Comparison of work function and density of states near the Fermi level across films that contain tantalum

For 8 films that contain tantalum, the work function and density of states near the Fermi level were calculated with PBEsol, using GPAW, and the results are collected in the following table.

| crystal | crystal structure | film | work function (eV) | DOS within 0.2 eV of the Fermi level (states/eV per atom) |
|---|---|---|---|---|
| TaVC2(110) | P4/mmm | 6.5 Å | 3.83 | 0.6 |
| TaNbAl6(010) | C2/m | 5.7 Å | 4.47 | 0.7 |
| TiTa2Si6(001) | C222 | 19.7 Å | 4.19 | 0.5 |
| TiTaO4(010) | Cmmm | 10.1 Å | 4.36 | 0.5 |
| TaNbW(001) | – | 14 Å, Nb at the surface | 4.74 | 0.8 |
| Ta3CN2(010) | Imm2 | 13.5 Å | 4.69 | 0.4 |
| Ta3Si4Ge2(001) | – | 13 Å, Si at the surface | 4.27 | 0.6 |
| TaNb(100) | Cmmm | 6.5 Å | 3.79 | 1.4 |

The density of states near the Fermi level and the work function appear to vary independently of each other in this set.